Below you will find 10 crystals of three elements. Their minimum direct gaps were calculated with HSE06, and VASP was the program used. For the geometry, the structures were taken as relaxed earlier with r2SCAN. Keep in mind that the mean atomic mass needs no calculation of this kind, since the formula already fixes it.

| crystal | structure | mean atomic mass (u) | minimum direct gap (eV) |
|---|---|---|---|
| In3Sb2P | Imm2 | 103.16 | 0.4 |
| Pt2AsN3 | P2_1 | 84.52 | 1.0 |
| SiGe4Sn | P2_1 | 72.89 | 0.6 |
| GaAlAs2 | Pmn2_1 | 61.64 | 1.8 |
| AlIn7N8 | Pm | 58.92 | 1.0 |
| CrW3O12 | Cm | 49.72 | 2.3 |
| ScInN2 | R3m | 46.95 | 2.3 |
| TaAlO4 | Cmmm | 45.32 | 3.4 |
| ZrGeO4 | I4_1/a | 37.98 | 6.0 |
| Na3LuF6 | P2_1/c | 35.79 | 8.6 |

As a general pattern, the minimum direct gap tends to be smaller where the mean atomic mass is higher. Some crystals may not follow it. Looking closely, Pt2AsN3 and SiGe4Sn do not fit the pattern. The mean atomic mass is 84.52 u for Pt2AsN3 and 72.89 u for SiGe4Sn, while the minimum direct gap is 1.0 eV for Pt2AsN3 and 0.6 eV for SiGe4Sn, so the minimum direct gap of Pt2AsN3 is larger. Among these crystals, Na3LuF6 has the largest minimum direct gap (8.6 eV). The smallest value, 0.4 eV, is found for In3Sb2P.